Calculated ionisation energy, minimum direct gap and electron affinity for films with (001) faces

Listed here are the ionisation energy, minimum direct gap and electron affinity of 11 films with (001) faces. All values were obtained from HSE06 calculations run in VASP 6.6.1. Structural relaxation was done separately with r2SCAN, and the relaxed structures were used as input.

| crystal | crystal structure | film | ionisation energy (eV) | minimum direct gap (eV) | electron affinity (eV) |
|---|---|---|---|---|---|
| Cd3Se2S(001) | Immm | 11.8 Å | 5.5 | 0.55 | 4.944 |
| PtSbAs(001) | P2_13 | 12.4 Å | 5.1 | 0.31 | 4.787 |
| GeSn(001) | Pmma | 12.3 Å, H-capped | 4.9 | 0.57 | 4.330 |
| TiGeO4(001) | P2_1/c | 9.8 Å | 7.9 | 3.64 | 4.276 |
| CaC2(001) | I4/mmm | 9.5 Å | 7.0 | 3.15 | 3.863 |
| SiSn(001) | Pmma | 18.3 Å, H-capped | 4.5 | 0.70 | 3.822 |
| PbSe(001) | rock salt | 9.4 Å | 4.8 | 1.30 | 3.549 |
| SnSe(001) | rock salt | 12.0 Å | 4.5 | 1.08 | 3.388 |
| In2AsP(001) | P2_13 | 3.7 Å | 5.8 | 2.67 | 3.353 |
| Li2TiF6(001) | P4_2/mnm | 18.1 Å | 10.0 | 6.71 | 3.273 |
| ThGeO4(001) | I4_1/a | 5.7 Å | 7.7 | 5.37 | 2.326 |

Of all entries, Cd3Se2S(001) has the largest electron affinity, at 4.944 eV, while ThGeO4(001) has the smallest electron affinity, at 2.326 eV. A larger electron affinity mostly goes together with a smaller minimum direct gap in this table. An exception is found for TiGeO4(001) and SnSe(001): TiGeO4(001) has the larger electron affinity of the two (4.276 eV against 3.388 eV), yet its minimum direct gap is larger (3.64 eV against 1.08 eV). A pair with nearly identical electron affinity is GeSn(001) and TiGeO4(001), at 4.330 eV and 4.276 eV. Their values of minimum direct gap, 0.57 eV and 3.64 eV, are quite different.